This table collects PBE results for the maximum atomic spin moment and maximum gap near the Fermi level of 18 point defects in crystals that contain caesium. I performed the calculations with GPAW.

```
crystal     crystal structure                                       defect  max. spin moment of an atom (μB)  max. gap near the Fermi level (eV)
Cs2SnI3Br3               Fmm2                   Te-doped, cell of 36 atoms                               0.3                                0.23
CsI                 CsCl type             I interstitial, cell of 33 atoms                               0.2                                2.08
CsCdF3       cubic perovskite                                      16.7% O                               0.5                                2.60
CsGaS2                   C2/c            Cs interstitial, cell of 33 atoms                               0.2                                1.87
CsH                 CsCl type                  H vacancy, cell of 31 atoms                               0.0                                1.80
Cs3SbAsI9                P3m1   Cs vacancy (site 2 of 3), cell of 27 atoms                               0.1                                1.51
CsSbS2                 P2_1/c                                     6.25% Cl                               0.3                                0.75
Cs3BiSbBr9               P3m1  Br vacancy (next to 1 Sb), cell of 27 atoms                               0.3                                1.17
CsKPdBr4                 Pmmm                  K vacancy, cell of 27 atoms                               0.1                                1.29
CsSb2S4                   P-1                 Cs vacancy, cell of 27 atoms                               0.2                                1.14
CsLaS2                   R-3m                    P-doped, cell of 28 atoms                               0.2                                1.56
Cs2BiSbO4                  C2                                        25% N                               0.1                                1.49
Cs6InAs3               P2_1/m                   Hg-doped, cell of 40 atoms                               0.1                                0.34
Cs2LiCl3                 Cmcm                   Te-doped, cell of 24 atoms                               0.3                                3.05
Cs2Na2TeS                P4mm  Cs vacancy (14-fold site), cell of 23 atoms                               0.1                                2.12
CsLiBr2                P4/nmm   Br vacancy (6-fold site), cell of 31 atoms                               0.0                                3.26
CsRbTeBr6               F-43m                 Rb vacancy, cell of 35 atoms                               0.0                                2.05
CsI3                     Pnma                                       25% Ba                               0.3                                2.04
```

Within this table, the maximum atomic spin moment and the maximum gap near the Fermi level appear to be unrelated. At the upper end of the maximum gap near the Fermi level values lies the Br vacancy in CsLiBr2 with 3.26 eV. At the lower end lies Te-doped Cs2SnI3Br3 with 0.23 eV.